Maximum gap near the Fermi level and maximum atomic spin moment of point defects in crystals that contain oxygen

The table lists maximum gap near the Fermi level and maximum atomic spin moment for 8 point defects in crystals that contain oxygen. All values were calculated with mBJ in VASP. Before these calculations, all structures had been relaxed with r2SCAN.

| crystal | crystal structure | defect | max. gap near the Fermi level (eV) | max. spin moment of an atom (μB) |
|---|---|---|---|---|
| Mg4CdO5 | I-4m2 | 20% N | 0.3 | 0.808 |
| Sr2NiMoO6 | I4/m | 16.7% N | 0.3 | 1.137 |
| ZrHfGe2O8 | P422 | Nb-doped, cell of 48 atoms | 2.4 | 0.931 |
| SrTiO3 | cubic perovskite | Mn-doped, cell of 40 atoms | 2.5 | 2.509 |
| Li2TaSbO6 | R3 | Mo-doped, cell of 40 atoms | 2.7 | 0.840 |
| SiCO4 | I4_1md | 12.5% Ga | 3.4 | 0.460 |
| SnSiO4 | Cmmm | 12.5% N | 3.8 | 0.664 |
| Sr3GeO5 | P-43m | Al-doped, cell of 36 atoms | 4.3 | 0.243 |

At the top of the range in maximum atomic spin moment stands Mn-doped SrTiO3 with 2.509 μB. At the bottom stands Al-doped Sr3GeO5 with 0.243 μB. As a rule, the entries with a larger maximum gap near the Fermi level are those with a smaller maximum atomic spin moment. Mn-doped SrTiO3 and Mg4CdO5 with 20% N go against this: Mn-doped SrTiO3 has the larger maximum gap near the Fermi level of the two (2.5 eV against 0.3 eV), yet its maximum atomic spin moment is larger, 2.509 μB against 0.808 μB.